The table lists the maximum zone-centre phonon frequency without LO shift and density of 10 crystals of space group Imm2, calculated with PBE in the unnamed plane-wave code.

```json
[
  {"crystal": "Hf3Pb3N8", "max. phonon at Γ, no LO shift (cm⁻¹)": 710, "density (g/cm³)": 10.208},
  {"crystal": "Hf3C3N8", "max. phonon at Γ, no LO shift (cm⁻¹)": 1274, "density (g/cm³)": 7.803},
  {"crystal": "HfPtSe2S2", "max. phonon at Γ, no LO shift (cm⁻¹)": 334, "density (g/cm³)": 7.136},
  {"crystal": "GaIn2As2N", "max. phonon at Γ, no LO shift (cm⁻¹)": 473, "density (g/cm³)": 5.731},
  {"crystal": "YScGaN3", "max. phonon at Γ, no LO shift (cm⁻¹)": 563, "density (g/cm³)": 5.588},
  {"crystal": "In5Sb4As", "max. phonon at Γ, no LO shift (cm⁻¹)": 194, "density (g/cm³)": 5.381},
  {"crystal": "Ga3Sb2P", "max. phonon at Γ, no LO shift (cm⁻¹)": 330, "density (g/cm³)": 5.028},
  {"crystal": "ZnCd4S5", "max. phonon at Γ, no LO shift (cm⁻¹)": 293, "density (g/cm³)": 4.533},
  {"crystal": "ZnCd2S3", "max. phonon at Γ, no LO shift (cm⁻¹)": 296, "density (g/cm³)": 4.473},
  {"crystal": "ScSbTeS2", "max. phonon at Γ, no LO shift (cm⁻¹)": 324, "density (g/cm³)": 3.690}
]
```

As a tendency, crystals whose density is higher also have a higher maximum zone-centre phonon frequency without LO shift. An exception is In5Sb4As: its density is higher than that of ScSbTeS2 (5.381 g/cm³ against 3.690 g/cm³), yet its maximum zone-centre phonon frequency without LO shift is lower (194 cm⁻¹ against 324 cm⁻¹).

The 3 crystals that contain hafnium have a mean density of 8.382 g/cm³, the others one of 4.918 g/cm³. At the extremes of density stand Hf3Pb3N8 with 10.208 g/cm³ and ScSbTeS2 with 3.690 g/cm³.